The table lists work function and density of states near the Fermi level for 12 films with (010) faces that contain silicon. I calculated all values with LDA in VASP.

| crystal | crystal structure | film | work function (eV) | DOS within 0.2 eV of the Fermi level (states/eV per atom) |
|---|---|---|---|---|
| TaSiGe(010) | Fdd2 | 6.5 Å | 4.51 | 0.711 |
| TiSi(010) | Pnma | 5.4 Å | 4.34 | 0.622 |
| ZrTiSi4(010) | Amm2 | 5.4 Å | 4.60 | 0.803 |
| NiPtSi2(010) | Pmc2_1 | 17.2 Å | 4.97 | 0.415 |
| Ti2Si3Ge(010) | – | 8 Å, Ge at the surface | 4.76 | 0.575 |
| Si4GeC(010) | Imm2 | 5.4 Å | 4.97 | 0.454 |
| Ti2TaSi2Ge(010) | – | 8 Å, Ta at the surface | 4.09 | 0.734 |
| W3Si4Ge2(010) | C2/m | 4.6 Å | 4.93 | 0.613 |
| TiSi2(010) | – | 8 Å, Si at the surface | 4.75 | 0.539 |
| NiPdSi2(010) | P2_1/m | 6.7 Å | 4.92 | 0.398 |
| Ni2SiGe(010) | P2_1/m | 8.4 Å | 5.01 | 0.394 |
| ScCoSi(010) | Pnma | 5.9 Å | 4.40 | 0.926 |

Where the density of states near the Fermi level is higher, the work function is mostly smaller. ZrTiSi4(010) and TiSi(010) go against this. ZrTiSi4(010) has the higher density of states near the Fermi level (0.803 states/eV per atom against 0.622 states/eV per atom), yet its work function is larger: 4.60 eV against 4.34 eV.